Calculated density and volume per atom of crystals of space group P4/mmm

For 14 crystals of space group P4/mmm, the table gives the density and volume per atom, as calculated with PBEsol in VASP.

| crystal | density (g/cm³) | volume per atom (Å³) |
|---|---|---|
| CdAg | 10.078 | 18.1 |
| Cd7Sn | 8.638 | 21.8 |
| Ba2CaBiN | 5.910 | 30.2 |
| Al2Co3Mo | 7.773 | 11.6 |
| Al4CoNi2Pt | 8.111 | 12.3 |
| Sc2AlRuO6 | 5.021 | 10.4 |
| BaMgO2 | 4.907 | 16.4 |
| CoRu7 | 12.251 | 13.0 |
| Y2CdPdSn4 | 8.025 | 22.5 |
| Al4Ni15Ge | 8.073 | 10.9 |
| LuAlBi2O6 | 9.292 | 12.8 |
| Cs2CdSnCl6 | 3.791 | 31.1 |
| TaPd | 15.136 | 15.8 |
| Al4CuRu | 4.607 | 16.4 |

There is no clear relation between the volume per atom and the density of these crystals. The density follows from two quantities: the mean atomic mass in u and the volume per atom in Å³. Their ratio, times 1.6605, is the density in g/cm³.